### On the mean nearest-neighbour distance and formation energy of crystals of space group I4mm

The following table gives the mean nearest-neighbour distance and formation energy of 7 crystals of space group I4mm. Every value in it was calculated with PBE in VASP.

| crystal | mean nearest-neighbour distance (Å) | formation energy (eV/atom) |
|---|---|---|
| Cs5Sr2Bi2Sb | 3.804 | −0.55 |
| Ba3Zr2Te3S4 | 2.787 | −1.54 |
| Sr3Zr2Te3S4 | 2.723 | −1.42 |
| Ir5Sn7 | 2.674 | −0.25 |
| Ca3Zr2Te3S4 | 2.654 | −1.28 |
| LaGdCuO4 | 2.173 | −2.65 |
| TiTa3VC5 | 2.164 | −0.67 |

If we sort the table by formation energy, LaGdCuO4 comes at one end with −2.65 eV/atom and Ir5Sn7 at the other with −0.25 eV/atom. Here formation energy and mean nearest-neighbour distance do not follow each other in any obvious way.